# Effective hole mass, lattice parameter b, mean nearest-neighbour distance and effective electron mass of crystals of space group Pm

This table lists 7 crystals of space group Pm. For each one it gives the effective hole mass, lattice parameter b, mean nearest-neighbour distance and effective electron mass. All values were calculated with PBE+D3 in SIESTA 5.4.2.

<table>
<tr><th>crystal</th><th>hole mass (mₑ)</th><th>b (Å)</th><th>mean nearest-neighbour distance (Å)</th><th>electron mass (mₑ)</th></tr>
<tr><td>Ga3AlN4</td><td>0.546</td><td>3.188</td><td>1.93</td><td>0.2</td></tr>
<tr><td>Al8Te3Se3S2</td><td>0.331</td><td>3.869</td><td>2.49</td><td>0.6</td></tr>
<tr><td>Ga8Te3Se3S2</td><td>0.226</td><td>3.925</td><td>2.49</td><td>0.1</td></tr>
<tr><td>Ga3In5Se5S3</td><td>0.170</td><td>3.916</td><td>2.53</td><td>0.1</td></tr>
<tr><td>Cd3HgSeS3</td><td>0.214</td><td>4.201</td><td>2.56</td><td>0.1</td></tr>
<tr><td>Sb4SeS3I4</td><td>0.732</td><td>4.168</td><td>2.78</td><td>0.4</td></tr>
<tr><td>BiSb3Te2Se4</td><td>0.144</td><td>4.223</td><td>2.90</td><td>0.1</td></tr>
</table>

The lattice parameter b runs from 3.188 Å for Ga3AlN4 up to 4.223 Å for BiSb3Te2Se4. Now compare the lattice parameter b with the mean nearest-neighbour distance. A larger lattice parameter b mostly comes with a larger mean nearest-neighbour distance.

Here's an exception. The lattice parameter b of Ga8Te3Se3S2, 3.925 Å, is larger than the 3.916 Å of Ga3In5Se5S3. Even so, the mean nearest-neighbour distance of Ga8Te3Se3S2 is smaller: 2.49 Å, where Ga3In5Se5S3 has 2.53 Å. Mean lattice parameter b: 3.676 Å for the 3 crystals that contain gallium, 4.115 Å for the others.